# Computed band gap, mean nearest-neighbour distance, density and formation energy, crystals that contain arsenic

Calculated values of band gap, mean nearest-neighbour distance, density and formation energy follow for 10 crystals that contain arsenic. Method: PBE. Program: GPAW 26.7.0.

| crystal | band gap (eV) | mean nearest-neighbour distance (Å) | density (g/cm³) | formation energy (eV/atom) |
|---|---|---|---|---|
| Al3AsP2 (Imm2) | 1.499 | 2.400 | 2.77 | -0.582 |
| Al4AsP3 (Amm2) | 1.359 | 2.398 | 2.65 | -0.592 |
| ScAlAs2 (R3m) | 1.331 | 2.527 | 3.53 | -0.629 |
| Al3AsP2 (Pmn2_1) | 1.317 | 2.400 | 2.77 | -0.581 |
| Sr2TlAsI2 (P-6m2) | 0.292 | 3.343 | 5.02 | -1.169 |
| Al3AsN2 (P3m1) | 0.000 | 2.003 | 3.66 | -0.668 |
| InIrAs (half-Heusler) | 0.000 | 2.699 | 10.48 | -0.058 |
| Ta2AsP (P-6m2) | 0.000 | 2.565 | 11.58 | -0.749 |
| RbFeNiAs2 (I-4m2) | 0.000 | 2.576 | 5.49 | -0.351 |
| Ga3InSb2As2 (Amm2) | 0.000 | 2.593 | 5.25 | -0.200 |

Taking the 5 crystals that contain aluminium, the band gap averages 1.101 eV, against 0.058 eV for the remainder. Crystals with a higher density mostly have a smaller band gap. Al3AsP2 (Imm2) and Al4AsP3 are an exception. The density of Al3AsP2 (Imm2), 2.77 g/cm³, exceeds that of Al4AsP3, 2.65 g/cm³, yet the band gap of Al3AsP2 (Imm2) is larger: 1.499 eV against 1.359 eV.